We calculated band gaps for 10 crystals of space group P4mm. The method was HSE03. The program was VASP. The results are listed below. The structures used here come from an earlier relaxation with PBEsol. The column of mean atomic mass comes from the chemical formula alone.

```
crystal     mean atomic mass (u)  band gap (eV)
BaTiO3                     46.64          2.994
ZrTiSn2O6                  47.25          2.394
TiSnPb2O6                  67.70          2.727
SrCaTi2O6                  31.94          3.094
PbTiO3                     60.61          2.667
KNaMg2As2                  43.42          1.549
PbZrO3                     69.28          2.977
Ti2SnPb3O9                 65.34          2.649
YSc4GaN6                   35.21          0.797
SrTi2SnO6                  39.81          2.098
```

The band gap ranges from 0.797 eV for YSc4GaN6 to 3.094 eV for SrCaTi2O6. Knowing the band gap of a crystal here says little about its mean atomic mass. BaTiO3 and PbZrO3 share almost the same band gap: 2.994 eV against 2.977 eV. Their mean atomic mass differs clearly: 46.64 u against 69.28 u.